This table contains 19 crystals that contain indium together with their mean nearest-neighbour distance and density, each calculated with GFN1-xTB as implemented in tblite 0.8.0.

| crystal | structure | mean nearest-neighbour distance (Å) | density (g/cm³) |
|---|---|---|---|
| In5As2P3 | Cm | 2.589 | 5.004 |
| In6SbAs2P3 | P3m1 | 2.605 | 5.177 |
| GaIn4As4N | Imm2 | 2.465 | 5.833 |
| Al2InBP4 | Pm | 2.259 | 3.136 |
| Ga2InP3 | R3 | 2.444 | 4.100 |
| Al2GaIn2P5 | Pm | 2.426 | 3.618 |
| In10SbAsP8 | Pm | 2.590 | 4.829 |
| In5SbP4 | Imm2 | 2.598 | 4.893 |
| In5As2P3 | R3m | 2.592 | 5.001 |
| In5As3P2 | C2 | 2.596 | 5.208 |
| Al2GaInBP5 | R3m | 2.305 | 3.247 |
| AlGa3In4As2P6 | Pm | 2.477 | 4.403 |
| GaIn5P6 | P3m1 | 2.541 | 4.451 |
| In2AsP | P-4m2 | 2.594 | 5.113 |
| InAs | wurtzite | 2.633 | 5.601 |
| Al3InAs3P | Amm2 | 2.403 | 4.151 |
| Ga2In2SbAsP2 | P3m1 | 2.515 | 5.041 |
| Ga3InAs4 | Cm | 2.482 | 5.334 |
| AlInP2 | Pmc2_1 | 2.426 | 3.564 |

The highest density in the table is found for GaIn4As4N, with 5.833 g/cm³. The lowest density is that of Al2InBP4, with 3.136 g/cm³. In general, the density is higher where the mean nearest-neighbour distance is larger. One deviation concerns In5SbP4 and GaIn4As4N: with 2.598 Å against 2.465 Å, In5SbP4 has the larger mean nearest-neighbour distance, yet its density, 4.893 g/cm³, is lower than the 5.833 g/cm³ of GaIn4As4N. A further exception is In5As2P3 (R3m): its mean nearest-neighbour distance of 2.592 Å is larger than that of Ga3InAs4 (2.482 Å), yet its density of 5.001 g/cm³ is lower than that of Ga3InAs4 (5.334 g/cm³).